Table of effective electron mass, lattice parameter a and density for crystals of space group Pbam

This report covers 10 crystals of space group Pbam. Their effective electron mass, lattice parameter a and density were obtained from PBE calculations carried out with VASP. The mean atomic mass in the table is not a result of the calculations but follows directly from the formula.

```
crystal,mean atomic mass (u),electron mass (mₑ),a (Å),density (g/cm³)
KCO2,20.78,1.48,6.2124,2.29
Na2NiCl4,35.21,2.62,6.8891,2.68
Nb2O5,37.97,1.00,5.7280,3.55
Ta2S5,74.60,0.39,6.1888,4.51
Ca2SnO4,37.55,0.37,5.8031,4.62
Ta2O5,63.13,0.73,5.7809,5.84
Zn2SnO4,44.78,0.16,5.2558,6.15
Ba2SnO4,65.34,0.39,6.4935,6.26
HfCd2O4,66.76,0.23,5.5698,8.23
HfPbO3,86.74,0.34,5.8982,10.07
```

- Crystals with a higher density tend to have a smaller effective electron mass, though this is not a strict rule.
- Compare HfPbO3 with Zn2SnO4. Although HfPbO3 has a higher density (10.07 g/cm³ versus 6.15 g/cm³), its effective electron mass is larger (0.34 mₑ versus 0.16 mₑ).
- Among these crystals, Zn2SnO4 has the smallest effective electron mass, 0.16 mₑ, while Na2NiCl4 has the largest effective electron mass, 2.62 mₑ.
- If we split the table into the 3 crystals that contain tin and the rest, the mean effective electron mass comes out at 0.31 mₑ and 0.97 mₑ respectively.

Keep in mind that volumes from PBE tend to be slightly larger than measured ones, which makes the densities slightly too low.